The table lists effective electron mass and minimum direct gap for 9 crystals of three elements, calculated with mBJ in VASP 6.6.1. All structures were relaxed with PBE+D3(BJ) before these calculations. The calculations do not produce the mean atomic mass. The formula determines it.

| crystal | mean atomic mass (u) | electron mass (mₑ) | minimum direct gap (eV) |
|---|---|---|---|
| AlHO2 (Cmc2_1) | 15 | 0.469 | 7.71 |
| Ge2CO2 (I-4m2) | 38 | 0.371 | 3.09 |
| MgSnO3 (P4mm) | 38 | 0.340 | 3.14 |
| MgHfO3 (P4mm) | 50 | 0.511 | 5.08 |
| ZnSnO2 (P4mm) | 54 | 0.587 | 2.57 |
| WMoO4 (P-6m2) | 57 | 0.672 | 1.53 |
| Sn3Se2S4 (Cm) | 71 | 0.428 | 1.64 |
| PtSnS4 (P2/m) | 74 | 0.552 | 1.58 |
| HfTiI8 (P2) | 124 | 3.032 | 1.50 |

- Of all entries, MgSnO3 shows the smallest effective electron mass, 0.340 mₑ, and HfTiI8 the largest effective electron mass, 3.032 mₑ.
- As a rule, where the effective electron mass is larger, the minimum direct gap is smaller.
- Not every pair follows the rule. The effective electron mass of AlHO2 is larger than that of Ge2CO2, 0.469 mₑ against 0.371 mₑ, yet its minimum direct gap, 7.71 eV, is larger than that of Ge2CO2, 3.09 eV.
- Crystals that contain oxygen (6 in the table) average 0.492 mₑ in effective electron mass, against 1.337 mₑ for the others.